Calculated band gap, maximum zone-centre phonon frequency without LO shift and minimum optical phonon frequency for crystals of three elements

The band gap, maximum zone-centre phonon frequency without LO shift and minimum optical phonon frequency shown here for 10 crystals of three elements were obtained by calculation, with RPBE as the method and SIESTA 5.4.2 as the program.

<table>
<tr><th>crystal</th><th>structure</th><th>band gap (eV)</th><th>max. phonon at Γ, no LO shift (cm⁻¹)</th><th>min. optical phonon at Γ (cm⁻¹)</th></tr>
<tr><td>Al2CoRh</td><td>P4/mmm</td><td>0.00</td><td>364</td><td>162</td></tr>
<tr><td>Nb4Cu3Ir</td><td>P4/mmm</td><td>0.00</td><td>258</td><td>99</td></tr>
<tr><td>In7Au4Bi</td><td>Amm2</td><td>0.00</td><td>132</td><td>27</td></tr>
<tr><td>TaWMo2</td><td>P2/m</td><td>0.00</td><td>231</td><td>142</td></tr>
<tr><td>Ga3Sb2As</td><td>Imm2</td><td>0.00</td><td>235</td><td>58</td></tr>
<tr><td>KAsO2</td><td>R-3m</td><td>0.50</td><td>412</td><td>-197</td></tr>
<tr><td>Al3SbAs2</td><td>P3m1</td><td>0.65</td><td>354</td><td>57</td></tr>
<tr><td>Al2SbAs</td><td>P-4m2</td><td>0.80</td><td>350</td><td>81</td></tr>
<tr><td>SnSiO4</td><td>Cmmm</td><td>1.21</td><td>783</td><td>117</td></tr>
<tr><td>HfPbO3</td><td>cubic perovskite</td><td>2.38</td><td>528</td><td>-107</td></tr>
</table>

- As a rule, though not a strict one, the crystals with a higher maximum zone-centre phonon frequency without LO shift are also those with a larger band gap.
- One exception is Al2CoRh compared with Al2SbAs. Although the maximum zone-centre phonon frequency without LO shift of Al2CoRh is higher, at 364 cm⁻¹ against 350 cm⁻¹, its band gap of 0.00 eV is smaller than the 0.80 eV of Al2SbAs.
- Averaged over the 3 crystals that contain oxygen, the band gap comes to 1.36 eV. For the remaining crystals the mean is 0.21 eV.

With RPBE, the calculated band gaps tend to come out smaller than the measured values. The negative entries here are not frequencies below zero in any physical sense. They mark imaginary frequencies, which show that this form of the structure is unstable.